## The maximum gap near the Fermi level, distance to the site's neighbours and change in volume per atom of mercury-doped crystals

This table collects the calculated maximum gap near the Fermi level, distance to the site's neighbours and change in volume per atom of 9 mercury-doped crystals. All values come from PBEsol calculations carried out in the unnamed code.

| crystal | crystal structure | defect | max. gap near the Fermi level (eV) | mean distance to neighbours (Å) | change in volume (%) |
|---|---|---|---|---|---|
| ZnTe | P6_422 | Hg-doped, cell of 24 atoms | 0.260 | 2.812 | 1.730 |
| Al2In5P7 | R3m | Hg-doped, cell of 42 atoms | 0.908 | 2.556 | 0.694 |
| Ga5As4P | Cm | Hg-doped, cell of 30 atoms | 0.412 | 2.570 | 1.202 |
| GaAgTe2 | I-42d | Hg-doped, cell of 32 atoms | 0.227 | 2.786 | 0.837 |
| ZnAg2SiS4 | Pc | Hg-doped, cell of 32 atoms | 1.418 | 2.519 | 1.773 |
| Ga3AlAs4 | P-4m2 | Hg-doped, +1% biaxial strain in the (001) plane, cell of 32 atoms | 0.377 | 2.591 | 1.163 |
| ZnCdSi2As4 | I-4 | Hg-doped, cell of 64 atoms | 0.728 | 2.610 | 0.702 |
| AlAgTe2 | I-42d | Hg-doped, cell of 32 atoms | 0.960 | 2.790 | 0.888 |
| LiNbO3 | R-3 | Hg-doped, cell of 40 atoms | 2.852 | 2.419 | 4.817 |

There is a general tendency for a larger distance to the site's neighbours to be accompanied by a smaller maximum gap near the Fermi level. Compare Hg-doped AlAgTe2 with Hg-doped Ga5As4P: the distance to the site's neighbours is 2.790 Å for Hg-doped AlAgTe2 and 2.570 Å for Hg-doped Ga5As4P, so larger for Hg-doped AlAgTe2, whereas the maximum gap near the Fermi level of Hg-doped AlAgTe2, 0.960 eV, is larger than that of Hg-doped Ga5As4P, 0.412 eV.

The largest maximum gap near the Fermi level in the table belongs to Hg-doped LiNbO3, at 2.852 eV, and the smallest to Hg-doped GaAgTe2, at 0.227 eV. The 3 crystals that contain gallium have a mean maximum gap near the Fermi level of 0.339 eV, against 1.188 eV for the rest.